Computed elastic constant C13 and formation energy for a set of crystals that contain selenium

The data set covers 12 crystals that contain selenium. For each of them the elastic constant C13 and formation energy were calculated in VASP with PBE, and the results are listed in the table.

```
crystal     structure  C13 (GPa)  formation energy (eV/atom)
Pd2TeSe         P-6m2         82                     -0.3004
ZnBe3Se3S         R3m         36                     -0.7894
InCuSe2      P6_3/mmc         36                     -0.2814
Mg2Hg2SeS3       P3m1         34                     -0.7411
MgCdSeS          P3m1         34                     -0.9789
ZnAlGaSe4         I-4         29                     -0.7370
TiPbSeO2       P4/mmm         28                     -1.5986
Zn3Te2Se         P3m1         26                     -0.5227
Cd2TeSe           R3m         26                     -0.5236
Zn4Te3Se          R3m         26                     -0.5069
Mg3Te2Se         P3m1         24                     -0.9812
Cd2SnSeS2        P3m1         12                     -0.4337
```

The formation energy is highest for InCuSe2, with -0.2814 eV/atom, and lowest for TiPbSeO2, with -1.5986 eV/atom. There is no evident connection between the formation energy and the elastic constant C13 of the crystals listed here.

Not every crystal here is known to be makeable, since calculations of this kind do not settle that question, and some exist only on paper.